### Results for crystals that contain oxygen: Young's modulus and density

The table lists the Young's modulus and density of 10 crystals that contain oxygen, as calculated with MACE-MPA-0+D3(BJ) in MACE. The mean atomic mass was obtained from the formula, not from the calculations.

```
crystal,structure,mean atomic mass (u),Young's modulus (GPa),density (g/cm³)
Ti2N2O,Cmc2_1,27.9,55.85,2.90
Mg3CdO4,P-43m,31.2,99.14,4.00
ZrHfTi6O16,P1,33.9,126.09,4.57
BaSrZrTiO6,F-43m,46.0,237.09,5.62
Ca2TaBiO6,C2/m,56.6,136.12,6.68
Zr5HfN6O3,Cm,51.1,199.77,6.99
AlIn5WO12,P1,51.4,163.15,7.05
LiTa2AgO6,Cmmm,57.3,233.80,7.95
LuYO3,P2_1/m,62.4,141.72,7.96
Lu3NbO7,Cmmm,66.3,234.92,8.58
```

In general, the density is higher where the Young's modulus is higher. One exception is given by BaSrZrTiO6 and LuYO3, with values of Young's modulus of 237.09 GPa and 141.72 GPa and values of density of 5.62 g/cm³ and 7.96 g/cm³. Here the crystal with the higher Young's modulus, BaSrZrTiO6, has the lower density. Values of density of 5.62 g/cm³ for BaSrZrTiO6 and 8.58 g/cm³ for Lu3NbO7 are found, despite nearly equal values of Young's modulus of 237.09 GPa and 234.92 GPa. Of the listed crystals, BaSrZrTiO6 has the highest Young's modulus, at 237.09 GPa, and Ti2N2O the lowest, at 55.85 GPa.